**Niobium-doped crystals: substitution energy and distance to the site's neighbours**

The table lists substitution energy and distance to the site's neighbours for 8 niobium-doped crystals. I calculated all values with SevenNet-0 in SevenNet.

```
crystal	crystal structure	defect	substitution energy (eV)	mean distance to neighbours (Å)
ZnS	P6_3mc	Nb-doped, cell of 48 atoms	1.87	2.39
MoSi2	Fmmm	Nb-doped, +0.75% biaxial strain in the (110) plane, cell of 27 atoms	0.38	2.66
Co3Mo	P6_3/mmc	Nb-doped, cell of 24 atoms	0.00	2.58
ZrV2	cubic Laves	Nb-doped, cell of 24 atoms	-0.25	3.04
WTe2	–	Nb-doped, sheet, cell of 36 atoms	-1.11	2.81
ZrHfSi2O8	I-4m2	Nb-doped, cell of 48 atoms	3.58	2.17
ZrHf	WC type	Nb-doped, +2% biaxial strain in the (0001) plane, cell of 36 atoms	0.35	3.17
HfTiO4	P2_12_12	Nb-doped, cell of 24 atoms	1.61	2.05
```

The distance to the site's neighbours ranges from 2.05 Å for Nb-doped HfTiO4 to 3.17 Å for Nb-doped ZrHf. Crystals with a higher substitution energy mostly have a smaller distance to the site's neighbours. One exception: Nb-doped ZrHf has a higher substitution energy than Nb-doped WTe2, 0.35 eV against -1.11 eV, but its distance to the site's neighbours is larger, 3.17 Å against 2.81 Å.

All defects here are neutral. Their energies refer to exchange of atoms with the pure elements.